# Volume per atom and Young's modulus of crystals of space group P-6

We calculate the volume per atom and Young's modulus of 8 crystals of space group P-6 with PET-MAD-S 1.6 in UPET, and the following table reports the results.

| crystal | volume per atom (Å³) | Young's modulus (GPa) |
|---|---|---|
| NbVN2 | 10.54 | 455.5 |
| TaVC2 | 10.89 | 310.9 |
| ZrWN2 | 11.77 | 385.4 |
| ZrTaN2 | 12.11 | 362.7 |
| Zr3V2Ru3Si | 16.52 | 126.4 |
| Ca3Ag3As2P | 20.84 | 100.8 |
| Ca6Ag6SbAsP4 | 21.00 | 96.8 |
| Y3Ag3Si2Pb | 21.47 | 114.7 |

As a rule, though not without exception, the crystals with the larger volume per atom show the lower Young's modulus. One exception concerns ZrWN2 and TaVC2: ZrWN2 has the larger volume per atom, 11.77 Å³ compared with 10.89 Å³, but its Young's modulus, 385.4 GPa, is higher than the 310.9 GPa of TaVC2.

Y3Ag3Si2Pb shows the largest volume per atom in the table (21.47 Å³), while NbVN2 shows the smallest (10.54 Å³). The mean volume per atom is 21.10 Å³ among the 3 crystals that contain silver and 12.37 Å³ among the others.